**Crystals that contain tantalum: transverse speed of sound, density and Poisson's ratio**

For this exercise I calculated the transverse speed of sound, density and Poisson's ratio of 11 crystals that contain tantalum with PET-MAD-S 1.6, running UPET, and collected the results in the table below.

| crystal | structure | transverse speed of sound (km/s) | density (g/cm³) | Poisson's ratio |
|---|---|---|---|---|
| Ta2WMoCN | P2/m | 2.559 | 14.320 | 0.35 |
| Ta2VB6 | R-3m | 4.660 | 10.130 | 0.15 |
| TaMoC2 | P-6 | 3.541 | 10.862 | 0.29 |
| Hf3TaSiGe | Aem2 | 2.705 | 12.501 | 0.23 |
| TiTaGe2 | P4mm | 2.439 | 9.354 | 0.31 |
| Ta3NbC4 | C2/m | 3.289 | 12.733 | 0.27 |
| TaWMo2N4 | Pmm2 | 3.236 | 12.380 | 0.30 |
| Ta2C | P-31m | 3.035 | 15.100 | 0.27 |
| ZrTa2SiC4 | P3m1 | 3.257 | 8.013 | 0.31 |
| TaMo2CN2 | P-6m2 | 3.840 | 10.912 | 0.26 |
| TaNbN2 | P-6m2 | 3.941 | 11.787 | 0.21 |

I see a tendency for transverse speed of sound and Poisson's ratio to move in opposite directions, with some exceptions. Not every pair fits. The Poisson's ratio of TaMoC2 is higher than that of Hf3TaSiGe (0.29 against 0.23), although the transverse speed of sound of TaMoC2 is higher (3.541 km/s against 2.705 km/s). The transverse speed of sound ranges from 2.439 km/s for TiTaGe2 up to 4.660 km/s for Ta2VB6.